This table summarises the formation energy, Poisson's ratio and density of 13 crystals that contain lead. The values are not measured but were calculated with MACE-MPA-0 in MACE.

\begin{tabular}{lrrrr}
\hline
crystal & structure & formation energy (eV/atom) & Poisson's ratio & density (g/cm³) \\
\hline
CsRbPb2Br6 & Pmn2\_1 & -1.46 & 0.30 & 4.66 \\
Si2Ge2SnPb & Cm & 0.18 & 0.33 & 5.48 \\
ZnCoCu4Pb2Se8 & Amm2 & -0.26 & 0.39 & 6.09 \\
Sr2TiPbO6 & P4/mmm & -2.49 & 0.27 & 6.24 \\
MgPbSe2 & R-3m & -0.87 & 0.28 & 6.35 \\
Cd2PbS3 & P-3m1 & -0.51 & 0.32 & 6.43 \\
SrTi2PbO6 & Cmcm & -2.87 & 0.29 & 6.51 \\
Sr2SnPbO6 & Fm-3m & -2.05 & 0.36 & 6.68 \\
GeSn2Pb3 & Cm & 0.18 & 0.38 & 7.02 \\
Sr2HfPbO6 & P4/m & -2.68 & 0.26 & 7.47 \\
NbGaPb2O6 & P4/mmm & -1.95 & 0.30 & 8.46 \\
Y2InPb5 & I4/mmm & -0.31 & 0.36 & 9.67 \\
LaPb3 & Cu3Au type & -0.45 & 0.33 & 10.36 \\
\hline
\end{tabular}

Crystals with a higher Poisson's ratio tend, on the whole, to have a higher formation energy as well. Sr2SnPbO6 departs from this tendency. Its Poisson's ratio is higher than that of Cd2PbS3 (0.36 against 0.32), yet its formation energy is lower (-2.05 eV/atom against -0.51 eV/atom). The 3 crystals that contain tin have a mean Poisson's ratio of 0.36, compared with 0.31 for the remainder. The Poisson's ratio ranges from 0.26 for Sr2HfPbO6 to 0.39 for ZnCoCu4Pb2Se8.